## Density, band gap and mean nearest-neighbour distance in crystals that contain chlorine

Here we compare density, band gap and mean nearest-neighbour distance for 11 crystals that contain chlorine. The values come from calculations with PBE, run in SIESTA. Unlike the other values, the mean atomic mass is not computed. It is read off the formula.

```
crystal,mean atomic mass (u),density (g/cm³),band gap (eV),mean nearest-neighbour distance (Å)
Ba2IClF2 (P4mm),79.17,4.824,4.9,2.9065
Ca2AsCl (P3m1),47.63,2.632,2.0,2.8346
Y2Cl3 (C2/m),56.83,3.426,0.8,2.7474
Cs2TiBr3Cl3 (R3m),73.31,3.748,1.6,2.7194
K2AuPCl6 (Fm-3m),51.88,3.185,0.0,2.7037
MnTl2CoCl6 (P-3m1),73.53,4.695,0.0,2.6592
MgCuPCl (P4/mmm),38.57,3.550,0.0,2.4807
Cu2Ag3Cl5 (C2/m),62.80,4.684,0.7,2.4507
Cu3AsP2Cl2 (Fmm2),49.80,3.958,0.0,2.3228
Hg3PClO4 (P2_13),81.35,8.498,2.8,1.9535
KClO3 (Pnma),24.51,2.219,5.2,1.8019
```

Group the crystals by whether they contain copper. There are 3 that do, with a mean band gap of 0.2 eV. The others have a mean of 2.2 eV. Compare band gap with mean atomic mass. No clear pattern emerges in this table.